## Crystals of space group Imm2 that contain antimony, calculated volume per atom, density and formation energy

Calculated volume per atom, density and formation energy for 8 crystals of space group Imm2 that contain antimony. Method PET-MAD-S 1.6, program UPET 0.3.1. The mean atomic mass column comes from the formula, not from the calculations.

```json
[
  {"crystal": "AlIn2SbN2", "mean atomic mass (u)": 67.7, "volume per atom (Å³)": 18.839, "density (g/cm³)": 5.97, "formation energy (eV/atom)": -0.1322},
  {"crystal": "Al2Ga3Sb3N2", "mean atomic mass (u)": 65.6, "volume per atom (Å³)": 20.257, "density (g/cm³)": 5.38, "formation energy (eV/atom)": -0.1474},
  {"crystal": "Al2Ga3Sb5", "mean atomic mass (u)": 87.2, "volume per atom (Å³)": 29.175, "density (g/cm³)": 4.96, "formation energy (eV/atom)": -0.2429},
  {"crystal": "AlGa2Sb2As", "mean atomic mass (u)": 80.8, "volume per atom (Å³)": 26.878, "density (g/cm³)": 4.99, "formation energy (eV/atom)": -0.3128},
  {"crystal": "Ga2InSbP2", "mean atomic mass (u)": 73.0, "volume per atom (Å³)": 24.445, "density (g/cm³)": 4.96, "formation energy (eV/atom)": -0.3254},
  {"crystal": "AlIn2SbP2", "mean atomic mass (u)": 73.4, "volume per atom (Å³)": 26.727, "density (g/cm³)": 4.56, "formation energy (eV/atom)": -0.3390},
  {"crystal": "AlIn2SbAs2", "mean atomic mass (u)": 88.0, "volume per atom (Å³)": 28.622, "density (g/cm³)": 5.11, "formation energy (eV/atom)": -0.3487},
  {"crystal": "AlGa2SbP2", "mean atomic mass (u)": 58.4, "volume per atom (Å³)": 22.995, "density (g/cm³)": 4.21, "formation energy (eV/atom)": -0.4011}
]
```

Where the mean atomic mass is higher, the volume per atom is mostly larger too. AlIn2SbN2 and AlGa2SbP2 go against the trend. Mean atomic mass: 67.7 u and 58.4 u. Volume per atom: 18.839 Å³ and 22.995 Å³, so the volume per atom of AlIn2SbN2 is smaller. Volume per atom along the group: AlIn2SbN2 18.839 Å³, AlIn2SbP2 26.727 Å³, AlIn2SbAs2 28.622 Å³. Rising at every step. The largest volume per atom belongs to Al2Ga3Sb5 (29.175 Å³) and the smallest to AlIn2SbN2 (18.839 Å³).